## Density, linear thermal expansion coefficient at 300 K and longitudinal speed of sound across crystals that contain titanium

The table lists the density, linear thermal expansion coefficient at 300 K and longitudinal speed of sound of 8 crystals that contain titanium, calculated with PET-OMAD-S in UPET.

```
crystal  structure  density (g/cm³)  linear thermal expansion at 300 K (×10⁻⁶/K)  longitudinal speed of sound (km/s)
Ti3AlB       Pm-3m              4.0                                          7.3                                7.85
ScTi3N4      Pm-3m              5.3                                          9.1                                9.60
TiMo2B6       R-3m              6.6                                          6.5                                8.56
TiFe     CsCl type              6.9                                          9.1                                6.62
TiNb3C4      Pm-3m              7.2                                          7.7                                8.04
TiTaAl2       Pmmm              7.3                                          8.0                                5.47
ScTiRu2     P4/mmm              8.2                                          8.6                                5.71
TiZnIr2     P4/mmm             14.9                                          9.6                                4.67
```

TiZnIr2 has the highest density in the table, at 14.9 g/cm³, and Ti3AlB the lowest, at 4.0 g/cm³. In general, where the density is higher, the longitudinal speed of sound is lower. One exception is TiMo2B6 compared with Ti3AlB. Its density is higher (6.6 g/cm³ against 4.0 g/cm³), while its longitudinal speed of sound is higher (8.56 km/s against 7.85 km/s). TiNb3C4 and TiTaAl2 share almost the same density (7.2 g/cm³, 7.3 g/cm³) and still differ clearly in longitudinal speed of sound (8.04 km/s, 5.47 km/s).